**A table of bulk modulus, shear modulus and minimum optical phonon frequency for crystals of space group Cm**

I calculated the bulk modulus, shear modulus and minimum optical phonon frequency of 15 crystals of space group Cm with SevenNet-l3i5. The program used was SevenNet. The results are collected in the table.

```
crystal       bulk modulus (GPa)  shear modulus (GPa)  min. optical phonon at Γ (cm⁻¹)
TiTa2CN2                  227.79                  104                             93.4
WMoSi2Ge2                 202.95                   84                             70.6
Y3Sc2InN6                 164.10                   99                            100.8
Y2SiGeO7                  128.72                   51                             91.5
Si3GeC2                   112.70                   54                             70.6
La2SiGeO7                 107.05                   34                             58.9
Zn4CdSnO6                  97.52                   20                             46.1
Ca2MgCd2HgO6               90.17                   24                             45.1
RuTeS                      82.41                   24                             44.1
Al4As3P                    71.41                   33                             81.1
AlGaIn3P5                  60.86                   37                             71.6
Cd2Cu2SeS3                 57.31                   12                             40.7
Si5Ge3Sn4                  54.65                   21                             39.9
Al2GaSb2As                 51.46                   21                             50.8
Mg3ZnSe4                   46.76                   17                             54.4
```

Of all crystals in the table, Y3Sc2InN6 has the highest minimum optical phonon frequency, at 100.8 cm⁻¹. Si5Ge3Sn4 has the lowest minimum optical phonon frequency, at 39.9 cm⁻¹. The shear modulus and the minimum optical phonon frequency seem to rise together. There may be exceptions to this. The trend does not hold for RuTeS and Mg3ZnSe4. RuTeS has a shear modulus of 24 GPa, while Mg3ZnSe4 has 17 GPa. However, RuTeS has a minimum optical phonon frequency of 44.1 cm⁻¹, which is lower than the 54.4 cm⁻¹ of Mg3ZnSe4. The 3 crystals that contain cadmium have a mean minimum optical phonon frequency of 44.0 cm⁻¹. The other crystals have a mean minimum optical phonon frequency of 69.0 cm⁻¹.